For this part of the report we calculated the elastic constant C11 and mean nearest-neighbour distance of 13 crystals with the rock-salt structure using r2SCAN in GPAW, and the results are collected in the table.

```
crystal  C11 (GPa)  mean nearest-neighbour distance (Å)
LiCl         66.13                               2.5587
BiTe        111.51                               3.2312
LaBi        123.08                               3.3322
SnBi        123.58                               3.1542
GeSn        145.77                               2.8643
YSb         152.39                               3.1024
SiGe        188.35                               2.6041
YS          248.39                               2.7602
PtS         272.27                               2.5119
NiH         301.55                               1.8426
CoH         367.18                               1.8471
HfC         535.00                               2.3237
VC          654.04                               2.0783
```

Most of the time, the crystals whose elastic constant C11 is higher are the ones whose mean nearest-neighbour distance is smaller. This does not hold for YSb and LiCl, though: the elastic constant C11 of YSb is higher (152.39 GPa compared with 66.13 GPa), yet its mean nearest-neighbour distance is larger than that of LiCl (3.1024 Å compared with 2.5587 Å). The same thing happens with HfC and NiH. Even though HfC has the higher elastic constant C11, at 535.00 GPa versus 301.55 GPa, its mean nearest-neighbour distance is larger: 2.3237 Å for HfC and 1.8426 Å for NiH. We split the table into the 3 crystals that contain bismuth and the others. The mean elastic constant C11 is 119.39 GPa for the first group and 293.11 GPa for the second. VC comes out with the highest elastic constant C11 in the table, 654.04 GPa, while LiCl has the lowest, 66.13 GPa.